**Sheets that contain germanium: ionisation energy, electron affinity and minimum direct gap**

The table lists the ionisation energy, electron affinity and minimum direct gap of 10 sheets that contain germanium, calculated with PBE in GPAW. A relaxation with rev-vdW-DF2 provides the crystal structures used here.

| crystal | form | ionisation energy (eV) | electron affinity (eV) | minimum direct gap (eV) |
|---|---|---|---|---|
| GeSnSb4Te8 | single layer | 4.5 | 3.9 | 0.835 |
| GeBi2Te4 | parallel, Te over a deeper Te | 4.6 | 3.9 | 0.696 |
| GeC | turned 180°, C over Ge | 4.9 | 3.0 | 2.117 |
| GeS | single layer | 4.9 | 3.3 | 1.776 |
| TiGeO3 | 2 layers | 5.3 | 3.9 | 1.670 |
| Ge2NCl | single layer | 5.3 | 4.3 | 1.176 |
| Ge2Sb2S5 | 2 layers | 5.4 | 4.9 | 0.457 |
| Ge2PBr | single layer | 5.5 | 4.3 | 1.205 |
| GePbS3 | single layer | 5.7 | 3.4 | 2.236 |
| GeI2 | 2 layers | 5.8 | 3.8 | 2.233 |

The minimum direct gap and the electron affinity largely move in opposite directions. Ge2PBr breaks the pattern relative to GeBi2Te4. Its minimum direct gap is larger (1.205 eV against 0.696 eV), and still its electron affinity is larger (4.3 eV against 3.9 eV). The tendency fails again for GePbS3 against GeC. With 2.236 eV, GePbS3 has a larger minimum direct gap than GeC with 2.117 eV, while its electron affinity, 3.4 eV, is larger than the 3.0 eV of GeC. The minimum direct gap peaks at 2.236 eV for GePbS3 and bottoms out at 0.457 eV for Ge2Sb2S5.